Below you will find 6 crystals that contain gallium, together with their Debye temperature, elastic constant C11, elastic constant C12 and density of states near the Fermi level. These numbers were calculated using Quantum ESPRESSO and PBE.

```
crystal         structure  elastic Debye temperature (K)  C11 (GPa)  C12 (GPa)  DOS within 0.2 eV of the Fermi level (states/eV per atom)
ScGa3          Cu3Au type                            313      125.7       45.5                                                       0.42
Ga2Au        antifluorite                            166       85.3       64.1                                                       0.33
Ga2Pt        antifluorite                            187      130.2       99.0                                                       0.42
ScGaO3   cubic perovskite                            638      339.7      107.3                                                       1.01
Ru3GaC              Pm-3m                            502      490.2      126.2                                                       0.96
TiGa3N4             Pm-3m                            617      312.0      152.3                                                       0.28
```

There is a tendency here: the higher the elastic constant C11, the higher the Debye temperature. It does not hold for every pair. Not every pair follows this. The Debye temperature of Ga2Pt (187 K) is lower than that of ScGa3 (313 K), even though Ga2Pt has a higher elastic constant C11, 130.2 GPa against 125.7 GPa.